**On the change in volume per atom and distance to the site's neighbours of point defects in crystals that contain silicon**

In this table you will find 19 point defects in crystals that contain silicon. I computed their change in volume per atom and distance to the site's neighbours with r2SCAN, running the unnamed code.

<table>
<tr><th>crystal</th><th>crystal structure</th><th>defect</th><th>change in volume (%)</th><th>mean distance to neighbours (Å)</th></tr>
<tr><td>Si5Sn3</td><td>Pmm2</td><td>As-doped, cell of 32 atoms</td><td>−1.52</td><td>2.473</td></tr>
<tr><td>NbSi2</td><td>P6_422</td><td>W-doped, cell of 27 atoms</td><td>−1.02</td><td>2.679</td></tr>
<tr><td>NiPtSi2</td><td>Pmn2_1</td><td>25% Fe</td><td>−0.62</td><td>2.549</td></tr>
<tr><td>CoSi2</td><td>fluorite</td><td>Fe-doped, cell of 24 atoms</td><td>0.22</td><td>2.298</td></tr>
<tr><td>Si4Ge3Sn4C5</td><td>Pm</td><td>N-doped, cell of 32 atoms</td><td>0.23</td><td>2.177</td></tr>
<tr><td>Si</td><td>C2/m</td><td>As-doped, cell of 32 atoms</td><td>0.31</td><td>2.468</td></tr>
<tr><td>ZrSi2</td><td>Cmcm</td><td>5% Ge</td><td>0.46</td><td>2.742</td></tr>
<tr><td>PdPtSi2</td><td>P2_1/m</td><td>6.25% Ge, −3% biaxial strain in the (010) plane</td><td>0.48</td><td>2.633</td></tr>
<tr><td>TiPt3Si4</td><td>Pm</td><td>Ga-doped, cell of 32 atoms</td><td>0.52</td><td>2.664</td></tr>
<tr><td>Ti4Si3Ge</td><td>Fmmm</td><td>Ta-doped, cell of 32 atoms</td><td>0.61</td><td>2.788</td></tr>
<tr><td>TiTaSi2Ge2</td><td>C2</td><td>Hf-doped, cell of 36 atoms</td><td>0.86</td><td>2.920</td></tr>
<tr><td>TaSiC2</td><td>P3m1</td><td>Ga-doped, cell of 32 atoms</td><td>1.13</td><td>2.050</td></tr>
<tr><td>Nb3Si</td><td>Pm-3n</td><td>Sb-doped, cell of 32 atoms</td><td>1.49</td><td>2.937</td></tr>
<tr><td>SiGe6</td><td>R-3m</td><td>Bi-doped, cell of 42 atoms</td><td>2.37</td><td>2.695</td></tr>
<tr><td>SiO2</td><td>P4_12_12</td><td>6.25% Nb</td><td>3.06</td><td>1.923</td></tr>
<tr><td>V3Si</td><td>P4_2/mmc</td><td>16.7% Ta, +1.5% biaxial strain in the (001) plane</td><td>3.68</td><td>2.770</td></tr>
<tr><td>WSi2</td><td>P6_222</td><td>Bi-doped, cell of 27 atoms</td><td>4.31</td><td>2.766</td></tr>
<tr><td>NiSi2</td><td>fluorite</td><td>Sc-doped, cell of 24 atoms</td><td>5.67</td><td>2.598</td></tr>
<tr><td>MgSiO3</td><td>C2/c</td><td>25% Sb</td><td>6.79</td><td>2.002</td></tr>
</table>

If we sort the table by distance to the site's neighbours, SiO2 with 6.25% Nb comes at one end with 1.923 Å and Sb-doped Nb3Si at the other with 2.937 Å. I can make out no clear relation between distance to the site's neighbours and change in volume per atom in this table. A near match in distance to the site's neighbours, 2.742 Å for ZrSi2 with 5% Ge and 2.766 Å for Bi-doped WSi2, does not carry over to the change in volume per atom, which is 0.46 % and 4.31 %. Splitting the table into the 3 crystals that contain titanium and the rest, I find mean values of distance to the site's neighbours of 2.791 Å and 2.485 Å.